Values of lattice parameter a and lattice thermal conductivity at 300 K for 7 crystals of space group P4/mmm that contain oxygen are given below. They were computed with VASP using PBEsol.

<table>
<tr><th>crystal</th><th>a (Å)</th><th>lattice thermal conductivity at 300 K (W/(m K))</th></tr>
<tr><td>MgScNO</td><td>3.1021</td><td>25.76</td></tr>
<tr><td>Mg5ZnO6</td><td>2.9862</td><td>20.45</td></tr>
<tr><td>LuBi2BrO4</td><td>3.8390</td><td>6.34</td></tr>
<tr><td>LuBi2ClO4</td><td>3.8209</td><td>5.98</td></tr>
<tr><td>YBi2IO4</td><td>3.8928</td><td>5.96</td></tr>
<tr><td>LuBi2IO4</td><td>3.8676</td><td>4.93</td></tr>
<tr><td>LaBi2ClO4</td><td>3.9343</td><td>4.56</td></tr>
</table>

Of all entries, MgScNO has the highest lattice thermal conductivity at 300 K, at 25.76 W/(m K), and LaBi2ClO4 the lowest, at 4.56 W/(m K). In most cases, the larger the lattice parameter a, the lower the lattice thermal conductivity at 300 K.

MgScNO departs from the tendency relative to Mg5ZnO6: lattice parameter a 3.1021 Å against 2.9862 Å, lattice thermal conductivity at 300 K 25.76 W/(m K) against 20.45 W/(m K). Its lattice thermal conductivity at 300 K is thus higher although its lattice parameter a is larger. Lattice thermal conductivity at 300 K neither rises nor falls consistently down the group in the series LuBi2ClO4 5.98 W/(m K), LuBi2BrO4 6.34 W/(m K), LuBi2IO4 4.93 W/(m K).